**Computed values: band gap and phonon-limited electron mobility at 300 K of crystals of two elements**

In this example, VASP and r2SCAN+D3(BJ) were used to calculate the band gap and phonon-limited electron mobility at 300 K for 13 crystals of two elements, and the results are collected in the table below. The mobility also draws on other calculations: HSE06 bands from VASP, and GGA electron–phonon couplings from Quantum ESPRESSO.

| crystal | structure | band gap (eV) | electron mobility at 300 K (cm²/(V s)) |
|---|---|---|---|
| ZnTe | R-3m | 1.22 | 338.9 |
| BeS | P-3m1 | 4.02 | 111.9 |
| HfSe2 | CdI2 type | 0.82 | 37.0 |
| SiSe2 | Ibam | 2.06 | 92.2 |
| SiS2 | Ibam | 3.14 | 80.3 |
| Sb2S3 | P-3m1 | 0.62 | 128.3 |
| BeTe | R-3m | 2.21 | 147.5 |
| HfS2 | P2_1/m | 1.38 | 131.9 |
| GaS | R-3m | 1.98 | 76.6 |
| AlSe | R3m | 1.51 | 126.6 |
| GaS | R3m | 1.89 | 92.5 |
| MgTe | R-3m | 2.51 | 104.4 |
| BeSe | P-3m1 | 3.44 | 143.7 |

Among these crystals, ZnTe has the highest phonon-limited electron mobility at 300 K (338.9 cm²/(V s)). The lowest value, 37.0 cm²/(V s), is found for HfSe2. Next, look at band gap against phonon-limited electron mobility at 300 K. Here the values do not follow any clear pattern. The 3 crystals that contain tellurium have a mean phonon-limited electron mobility at 300 K of 196.9 cm²/(V s). For the others, the mean is 102.1 cm²/(V s).